Calculated elastic constant C33, Debye temperature, longitudinal speed of sound and minimum direct gap of crystals of space group P-3m1

The table lists the elastic constant C33, Debye temperature, longitudinal speed of sound and minimum direct gap of 15 crystals of space group P-3m1, calculated with PBE in the unnamed plane-wave code.

\begin{tabular}{lrrrr}
\hline
crystal & C33 (GPa) & elastic Debye temperature (K) & longitudinal speed of sound (km/s) & minimum direct gap (eV) \\
\hline
CdPb2Te2Se & 62.8 & 159.8 & 2.97 & 0.7 \\
V2In4O7 & 51.4 & 176.5 & 3.05 & 0.8 \\
MgPb2Te2Se & 67.7 & 192.5 & 3.27 & 0.8 \\
Cd2PbSe2S & 90.9 & 214.4 & 3.61 & 0.9 \\
CsScMo2O8 & 17.3 & 256.4 & 3.63 & 3.6 \\
ScGaAu2S4 & 260.4 & 222.3 & 3.94 & 0.8 \\
LuInCu2O4 & 296.2 & 318.1 & 4.97 & 0.7 \\
AlInCu2O4 & 406.8 & 418.5 & 5.95 & 1.2 \\
ScGaCu2O4 & 397.7 & 449.6 & 6.30 & 1.4 \\
YGa2N3 & 368.8 & 490.7 & 6.44 & 1.4 \\
AlGaCu2O4 & 485.8 & 529.0 & 6.72 & 1.9 \\
Sr3MgNb2O9 & 248.1 & 541.8 & 6.78 & 3.0 \\
LaYAl2O6 & 256.3 & 487.9 & 6.90 & 3.6 \\
La2Al3BiO9 & 384.0 & 608.6 & 7.01 & 2.9 \\
LuYAl2O6 & 273.1 & 562.5 & 7.07 & 3.8 \\
\hline
\end{tabular}

Cd2PbSe2S and CsScMo2O8 almost share a longitudinal speed of sound (3.61 km/s, 3.63 km/s), while their minimum direct gap values, 0.9 eV and 3.6 eV, lie clearly apart. Crystals with a higher longitudinal speed of sound tend to have a larger minimum direct gap as well, though not without exception. The trend does not hold for YGa2N3 and CsScMo2O8. Although YGa2N3 has the higher longitudinal speed of sound, 6.44 km/s compared with 3.63 km/s, its minimum direct gap of 1.4 eV is smaller than that of CsScMo2O8, 3.6 eV. The 3 crystals that contain yttrium have a mean minimum direct gap of 2.9 eV. For the others, the mean is 1.6 eV.

The calculations say nothing about whether all of these crystals can be made. Some of them have so far only been described on paper.